The table below lists the gap between filled and empty levels and defect formation energy of 9 point defects in crystals that contain tin, all calculated with PBEsol in Quantum ESPRESSO 7.5.

```
crystal,crystal structure,defect,gap between filled and empty levels (eV),defect formation energy (eV)
Ge2Sn3,R3m,"Sn vacancy (site 2 of 6), cell of 29 atoms",0.000,1.067
Sn3N4,P6_3/m,"N vacancy (site 1 of 2), cell of 27 atoms",0.000,1.514
Ge3Sn2Te2Se3,Cm,"Ge vacancy (site 1 of 3), cell of 29 atoms",0.000,0.515
Si3Ge3Sn2,Cm,"Ge-on-Si antisite (next to 3 Ge and 1 Sn), cell of 32 atoms",0.122,-0.099
Si5SnC6,P3m1,"C vacancy (site 2 of 6), cell of 47 atoms",0.191,3.684
GeSn5N8,F-43m,"Ge-on-Sn antisite (4-fold site), cell of 28 atoms",0.303,-0.081
SnBiSbTe4,–,"Bi-on-Sb antisite, sheet, cell of 28 atoms",0.663,-0.256
Si3SnC4,P3m1,"Sn-on-Si antisite (site 1 of 3), cell of 32 atoms",0.959,2.515
SnSiO4,Cmmm,"Sn-on-Si antisite, +0.8% biaxial strain in the (001) plane, cell of 24 atoms",2.142,3.216
```

Knowing the defect formation energy of a crystal in this table does not allow a reliable guess at its gap between filled and empty levels. The 4 crystals that contain germanium have a mean gap between filled and empty levels of 0.106 eV, compared with 0.791 eV for the others.